**Calculated longitudinal speed of sound, formation energy and Poisson's ratio for crystals that contain oxygen**

This table holds calculated longitudinal speed of sound, formation energy and Poisson's ratio for 6 crystals that contain oxygen. The method is optB88-vdW, and the program is SIESTA.

| crystal | structure | longitudinal speed of sound (km/s) | formation energy (eV/atom) | Poisson's ratio |
|---|---|---|---|---|
| Cu2O | Pn-3m | 4.46 | -0.4907 | 0.4833 |
| BaTaO3 | cubic perovskite | 6.04 | -3.3996 | 0.2669 |
| Ca3SnO | Pm-3m | 5.73 | -1.8978 | 0.1722 |
| SrTaO3 | cubic perovskite | 6.25 | -3.3813 | 0.2958 |
| Pb2SeSO6 | Pm | 3.66 | -1.2146 | 0.3209 |
| ZnCd3O4 | Pm-3m | 5.53 | -1.4599 | 0.3280 |

The formation energy ranges from -3.3996 eV/atom for BaTaO3 up to -0.4907 eV/atom for Cu2O. Crystals with a higher longitudinal speed of sound mostly have a lower formation energy. Compare Cu2O and Pb2SeSO6. The longitudinal speed of sound of Cu2O is higher, 4.46 km/s against 3.66 km/s, but its formation energy is higher: -0.4907 eV/atom against -1.2146 eV/atom.